We calculated the density and volume per atom for 15 crystals of two elements and collected the results in the table below. The method was PBE+D3(BJ), and the program was VASP 6.6.1. The column with the mean atomic mass was taken from the formulas, not from the calculations.

```
crystal,structure,mean atomic mass (u),density (g/cm³),volume per atom (Å³)
PbSe,Cmcm,143.09,8.5,28.07
SnSe2,P-3m1,92.22,6.0,25.58
YZr2,R-3m,90.45,6.0,25.08
CdSe,rock salt,95.69,7.0,22.70
SnS2,P6_3mc,60.94,4.5,22.63
BiS,CsCl type,120.52,9.0,22.26
AlP8,Pmm2,30.53,2.9,17.78
MgAu,CsCl type,110.64,10.8,17.09
WF,R3m,101.42,11.7,14.45
CaF2,fluorite,26.02,3.2,13.66
SiO2,P3_121,20.03,2.6,12.58
HfO2,P2_1/m,70.16,10.1,11.49
AlFe,CsCl type,41.41,6.0,11.44
SnO2,Pa-3,50.24,7.4,11.34
WC,WC type,97.93,15.7,10.36
```

The density and the mean atomic mass tended to move together. Crystals whose density was higher mostly had a mean atomic mass that was higher. The trend breaks for WC and PbSe. Although the density of WC is higher (15.7 g/cm³, compared with 8.5 g/cm³ for PbSe), the mean atomic mass of WC is lower (97.93 u, compared with 143.09 u). Density is the mean atomic mass divided by the volume per atom. For PbSe, the volume per atom was 28.07 Å³, and for WC it was 10.36 Å³. That was enough to make PbSe the less dense of the two, even though its atoms were heavier. Of all the crystals, WC had the highest density (15.7 g/cm³), while SiO2 had the lowest (2.6 g/cm³).